# Computed values of densities of states near the Fermi level for crystals of space group Pmn2_1

Quantum ESPRESSO 7.5 calculations with RPBE provided the densities of states near the Fermi level of the 7 crystals of space group Pmn2_1 in the table. Structural relaxation preceded these calculations and was performed with PBE. Unlike the other columns, the mean atomic mass is obtained directly from the formula and not from the calculations.

```
crystal  DOS within 0.2 eV of the Fermi level (states/eV per atom)  mean atomic mass (u)
TiMoN                                                        0.551                 52.61
ZrTiN                                                        0.506                 51.03
HfTiN                                                        0.464                 80.12
ZrHfN                                                        0.449                 94.57
Ni2SiGe                                                      0.317                 54.53
NiIrSi2                                                      0.179                 76.77
PtIrSi2                                                      0.135                110.87
```

The highest and lowest values of the density of states near the Fermi level are those of TiMoN (0.551 states/eV per atom) and PtIrSi2 (0.135 states/eV per atom). Where the mean atomic mass is higher, the density of states near the Fermi level is mostly lower. Although HfTiN has a higher mean atomic mass than Ni2SiGe (80.12 u and 54.53 u), its density of states near the Fermi level of 0.464 states/eV per atom is higher than the 0.317 states/eV per atom of Ni2SiGe.